Calculated Poisson's ratio and mean nearest-neighbour distance of crystals that contain aluminium

Using PET-MAD-S 1.6 as implemented in UPET, the Poisson's ratio and mean nearest-neighbour distance were computed for 9 crystals that contain aluminium. The table summarizes these values.

| crystal | structure | Poisson's ratio | mean nearest-neighbour distance (Å) |
|---|---|---|---|
| LiAlSn | half-Heusler | 0.194 | 2.7795 |
| Al2Ga3InSb6 | Cm | 0.261 | 2.6725 |
| TiAlRu2 | Heusler | 0.282 | 2.6214 |
| AlGaAu | half-Heusler | 0.371 | 2.6197 |
| Al2AsP | P-6m2 | 0.338 | 2.5616 |
| Mg3Al2S6 | Pnnm | 0.287 | 2.3074 |
| Al3AsPN | P3m1 | 0.291 | 2.1482 |
| AlInB2P4 | Amm2 | 0.233 | 2.1432 |
| SrAl3Ge3Pb2H3 | R3 | 0.233 | 2.1149 |

The largest mean nearest-neighbour distance in the table belongs to LiAlSn (2.7795 Å), while SrAl3Ge3Pb2H3 has the smallest (2.1149 Å). No clear connection between the mean nearest-neighbour distance and the Poisson's ratio can be seen among these crystals.